## Net spin moment per atom, formation energy, volume per atom and density of crystals of space group P4mm

Calculations with PBEsol in GPAW 26.7.0 provide the net spin moment per atom, formation energy, volume per atom and density of the 9 crystals of space group P4mm shown in the table below.

| crystal | net moment per atom (μB) | formation energy (eV/atom) | volume per atom (Å³) | density (g/cm³) |
|---|---|---|---|---|
| CoNiCu3Pt | 0.4 | 0.082 | 11.8 | 11.78 |
| Fe3CoNiPt | 1.8 | -0.042 | 11.9 | 11.19 |
| MnCo2Ni2Pt3 | 0.8 | -0.020 | 12.4 | 14.67 |
| Mn3CoNiPt | 2.2 | -0.012 | 12.6 | 10.47 |
| CoPdSiGe | 0.0 | -0.366 | 13.2 | 8.34 |
| Mn3Al5CdCu3 | 0.5 | -0.167 | 13.3 | 6.29 |
| Ti2Ta2Cu5Ag | 0.0 | 0.029 | 14.3 | 10.25 |
| Mn2AlGaGe2 | 0.6 | -0.189 | 14.5 | 6.71 |
| CuPb2H4Br2O4 | 0.1 | -1.022 | 15.3 | 5.88 |

The density is highest for MnCo2Ni2Pt3, at 14.67 g/cm³, and lowest for CuPb2H4Br2O4, at 5.88 g/cm³. As a rule, though with some exceptions, the crystals with a higher density are those with a smaller volume per atom. One departure concerns MnCo2Ni2Pt3 and CoNiCu3Pt. With a density of 14.67 g/cm³, MnCo2Ni2Pt3 exceeds CoNiCu3Pt (11.78 g/cm³), while its volume per atom, at 12.4 Å³, is larger than that of CoNiCu3Pt, at 11.8 Å³. The greater density of MnCo2Ni2Pt3 relative to CoNiCu3Pt, despite its larger volume per atom, follows from its mean atomic mass of 109.43 u, compared with 83.89 u. Density being mean atomic mass over volume per atom, no further explanation is required.